Electron affinity, band gap, mean nearest-neighbour distance and ionisation energy for films with (11-20) faces

I calculated the electron affinity, band gap, mean nearest-neighbour distance and ionisation energy of 7 films with (11-20) faces with PBE, using SIESTA, and put the results in the table below.

```
crystal          crystal structure                    film  electron affinity (eV)  band gap (eV)  mean nearest-neighbour distance (Å)  ionisation energy (eV)
CuAuI2(11-20)                 P3m1                   4.4 Å                   2.921            1.9                               2.6254                   4.860
CuAgBr2(11-20)                 R3m                   4.2 Å                   3.269            1.7                               2.4708                   4.928
NaBeAs(11-20)             P6_3/mmc                   7.6 Å                   2.827            1.6                               2.3706                   4.422
Y2ScBiN4(11-20)                  –  8 Å, Bi at the surface                   1.577            1.4                               2.2056                   3.001
YScN2(11-20)                     –  8 Å, Sc at the surface                   1.324            1.4                               2.1500                   2.701
Y2ScGaN4(11-20)                  –  8 Å, Ga at the surface                   1.932            1.3                               2.0642                   3.264
ZnO(11-20)                wurtzite                   8.2 Å                   4.344            1.6                               1.9478                   5.925
```

Crystals with a larger mean nearest-neighbour distance mostly have a larger band gap as well, though not in every case. It doesn't hold for every pair. For Y2ScBiN4(11-20) I get a mean nearest-neighbour distance of 2.2056 Å and a band gap of 1.4 eV, for ZnO(11-20) a mean nearest-neighbour distance of 1.9478 Å and a band gap of 1.6 eV, so Y2ScBiN4(11-20) has the larger mean nearest-neighbour distance but its band gap is smaller. I get a mean band gap of 1.4 eV for the 3 crystals that contain yttrium and 1.7 eV for all others.